### Table of surface energy and mean nearest-neighbour distance for films that contain nitrogen

Using SevenNet 0.13.0 and SevenNet-l3i5, the surface energy and mean nearest-neighbour distance were calculated for 18 films that contain nitrogen, as listed in the table below.

\begin{tabular}{lrrrr}
\hline
crystal & crystal structure & film & surface energy (J/m²) & mean nearest-neighbour distance (Å) \\
\hline
AlN(110) & rock salt & 8.6 Å & 3.0 & 1.940 \\
Ta3CN2(010) & Amm2 & 18.3 Å & 2.5 & 2.080 \\
V8N(100) & P4\_2/mnm & 4.3 Å & 2.3 & 2.185 \\
TiSiN2(11-20) & R-3m & 8.3 Å & 2.2 & 1.929 \\
Zr2TiN3(10-10) & P-3m1 & 5.5 Å & 2.1 & 2.063 \\
TiMoN2(11-20) & P-6m2 & 8.5 Å & 1.9 & 2.074 \\
Zr2HfCN2(001) & Immm & 14.7 Å & 1.7 & 2.247 \\
Al2InN3(110) & Cmc2\_1 & 9.8 Å & 1.7 & 1.910 \\
Hf3N2(11-20) & R-3m & 6.4 Å & 1.6 & 2.128 \\
YIn2N3(001) & Immm & 14.9 Å & 1.6 & 2.305 \\
Hf2TiCN2(010) & Imm2 & 6.8 Å & 1.6 & 2.172 \\
TaMoN2(10-10) & P-3m1 & 7.5 Å & 1.3 & 2.098 \\
TaNO(100) & P2\_1/c & 9.8 Å & 1.2 & 2.005 \\
Sc3In2N5(110) & I4/mmm & 6.8 Å & 0.9 & 2.237 \\
YScN2(110) & P4/mmm & 11.8 Å & 0.9 & 2.291 \\
MgRuN2(11-20) & R3m & 6.5 Å & 0.6 & 1.885 \\
Na2LiN3O6(010) & Imm2 & 15.4 Å & 0.2 & 1.538 \\
AlGaAsN(11-20) & P3m1 & 9.0 Å & 0.1 & 2.018 \\
\hline
\end{tabular}

The surface energy ranges from 0.1 J/m² for AlGaAsN(11-20) up to 3.0 J/m² for AlN(110). The mean nearest-neighbour distance does not follow the surface energy in any clear way here.